**Computed formation energy, density and lattice parameter a for crystals of space group Pm-3m that contain nitrogen**

Using SevenNet, I obtained the formation energy, density and lattice parameter a of 20 crystals of space group Pm-3m that contain nitrogen at the SevenNet-0 level. These calculated values are listed in the table. The mean atomic mass column requires no calculation, as it is determined by the formula of each crystal.

| crystal | formation energy (eV/atom) | density (g/cm³) | a (Å) | mean atomic mass (u) |
|---|---|---|---|---|
| ZrHf3N4 | −1.766 | 11.971 | 4.56 | 85 |
| CdNi3N | −0.071 | 8.796 | 3.85 | 60 |
| Ni4N | 0.077 | 8.077 | 3.71 | 50 |
| Fe4N | −0.036 | 7.857 | 3.69 | 47 |
| ZrNb3N4 | −1.114 | 7.739 | 4.50 | 53 |
| Nb4C3N | −0.651 | 7.727 | 4.49 | 53 |
| Mn3GaN | −0.327 | 7.646 | 3.78 | 50 |
| GaCu3N | 0.219 | 7.508 | 3.93 | 55 |
| Zr3InN4 | −1.118 | 7.444 | 4.63 | 56 |
| Mn4N | −0.146 | 7.394 | 3.74 | 47 |
| V3CdN | −0.453 | 7.312 | 3.99 | 56 |
| Ga3InN4 | 0.071 | 7.233 | 4.44 | 48 |
| Zr3TiN4 | −1.691 | 6.660 | 4.55 | 47 |
| Zr4C3N | −1.109 | 6.647 | 4.70 | 52 |
| TiGa3N4 | −0.423 | 6.631 | 4.28 | 39 |
| Li3IrN | 0.488 | 6.529 | 3.87 | 45 |
| Y3InN4 | −1.258 | 6.305 | 4.87 | 55 |
| ScGa3N4 | −0.549 | 6.242 | 4.35 | 39 |
| Cr4C3N | −0.097 | 6.236 | 4.10 | 32 |
| Sc3InN4 | −1.415 | 5.339 | 4.56 | 38 |

Of the crystals in the table, Y3InN4 has the largest lattice parameter a, 4.87 Å, and Fe4N has the smallest, 3.69 Å. I observe a general tendency for the lattice parameter a to be smaller in crystals whose formation energy is higher, with some exceptions. An exception is Ga3InN4: its formation energy of 0.071 eV/atom is higher than that of Mn3GaN (−0.327 eV/atom), but its lattice parameter a is larger, 4.44 Å compared with 3.78 Å. Of the crystals in the table, 4 contain indium. Their lattice parameter a averages 4.62 Å, against 4.13 Å for all others.